# Results for crystals of two elements: Fermi velocity and density of states near the Fermi level

For 15 crystals of two elements, the table gives the Fermi velocity and density of states near the Fermi level. These are calculated values, obtained with SCAN in GPAW 26.7.0. Before these calculations, all structures had been relaxed with PBEsol. The column with the mean atomic mass needs no calculation, since it follows from the formula.

```
crystal               mean Fermi velocity (×10⁵ m/s)  DOS within 0.2 eV of the Fermi level (states/eV per atom)  mean atomic mass (u)
SrLa (WC type)                                  2.47                                                        1.6                   113
TiNi (P2_1/m)                                   2.69                                                        0.5                    53
Re3Mo (P-6m2)                                   4.27                                                        0.9                   164
TiAl2 (fluorite)                                4.51                                                        0.6                    34
MoH (P4_2/mmc)                                  5.37                                                        0.5                    48
NbC (NiAs type)                                 5.45                                                        0.4                    52
NiAs (NiAs type)                                5.90                                                        0.5                    67
NbC (zinc blende)                               6.18                                                        0.4                    52
YAu (CsCl type)                                 7.35                                                        0.5                   143
WMo3 (P2/m)                                     7.74                                                        0.5                   118
PbC (R-3m)                                      7.86                                                        0.3                   110
Al2Pt (antifluorite)                           10.51                                                        0.4                    83
ZrN (rock salt)                                10.63                                                        0.3                    53
MgAu (CsCl type)                               13.78                                                        0.3                   111
CdAu (CsCl type)                               15.70                                                        0.2                   155
```

The density of states near the Fermi level and the Fermi velocity tend to move in opposite directions, so a higher density of states near the Fermi level usually comes with a lower Fermi velocity. Compare WMo3 and NbC (NiAs type). The density of states near the Fermi level is higher for WMo3 (0.5 states/eV per atom against 0.4 states/eV per atom), but the Fermi velocity of WMo3 is higher (7.74 ×10⁵ m/s against 5.45 ×10⁵ m/s), contrary to the trend. A second exception is TiAl2 against TiNi: TiAl2 has the higher density of states near the Fermi level (0.6 states/eV per atom against 0.5 states/eV per atom), yet its Fermi velocity of 4.51 ×10⁵ m/s is higher than the 2.69 ×10⁵ m/s of TiNi. The mean Fermi velocity is 12.28 ×10⁵ m/s for the 3 crystals that contain gold and 6.13 ×10⁵ m/s for all others.